Crystals of two elements: maximum zone-centre phonon frequency without LO shift and elastic constant C44

Listed here are 16 crystals of two elements and their maximum zone-centre phonon frequency without LO shift and elastic constant C44, each value calculated by SevenNet with SevenNet-l3i5.

| crystal | structure | max. phonon at Γ, no LO shift (cm⁻¹) | C44 (GPa) |
|---|---|---|---|
| ScAl3 | Cu3Au type | 268.53 | 30 |
| MoN | wurtzite | 643.74 | 25 |
| Al3Co | Cu3Au type | 417.31 | 50 |
| Nb2C | CdI2 type | 614.63 | 58 |
| Co5Pd | P-6m2 | 309.33 | 62 |
| Bi3Sb5 | R3m | 142.13 | 16 |
| Ni7Ru | Im-3m | 270.00 | 144 |
| CrNi3 | P-6m2 | 313.35 | 57 |
| Al5Co | I4/mcm | 407.60 | 34 |
| FePd | R-3m | 170.49 | 40 |
| Si9Sn7 | R3m | 408.84 | 22 |
| MnNi2 | I4/mmm | 327.37 | 149 |
| Pd3Ir | Cu3Au type | 190.98 | 94 |
| Sn3N4 | P6_3/m | 708.91 | 31 |
| Th2Al | I4/mcm | 233.22 | 26 |
| CdS | wurtzite | 272.60 | 13 |

No clear relation between elastic constant C44 and maximum zone-centre phonon frequency without LO shift shows in this table. For Nb2C and CrNi3, elastic constant C44 nearly matches (58 GPa vs 57 GPa), but maximum zone-centre phonon frequency without LO shift does not (614.63 cm⁻¹ vs 313.35 cm⁻¹).